## Volume per atom and transverse speed of sound of crystals that contain tellurium

We list 12 crystals that contain tellurium in the table below. Each row shows the volume per atom and transverse speed of sound of one crystal. These values were computed with PET-OMat-S in UPET 0.3.1.

| crystal | structure | volume per atom (Å³) | transverse speed of sound (km/s) |
|---|---|---|---|
| MgZnTeSe | R3m | 28.43 | 2.1 |
| ZnTe | rock salt | 24.19 | 2.0 |
| Ta2GeTe | Imm2 | 19.72 | 2.4 |
| Mg2AlCuTe4 | I-42m | 31.15 | 2.0 |
| MgCdTeSe | I2_12_12_1 | 31.73 | 1.8 |
| MgCd5Te5Se | Cm | 34.82 | 1.6 |
| Zn6Te3Se2S | Pm | 25.84 | 2.2 |
| Na2AlGaTe4 | Pc | 35.12 | 1.4 |
| MnHgTe2 | R3m | 34.20 | 1.4 |
| Fe2Te3 | P-31c | 20.57 | 2.2 |
| Mn4GeTe5 | R-3m | 24.85 | 2.0 |
| AlInCdTe2S2 | C2 | 30.41 | 1.9 |

In most cases, the crystal with the larger volume per atom has the lower transverse speed of sound. MgZnTeSe and ZnTe go against this tendency. The volume per atom of MgZnTeSe is larger, at 28.43 Å³ against 24.19 Å³. Yet its transverse speed of sound is higher, at 2.1 km/s against 2.0 km/s.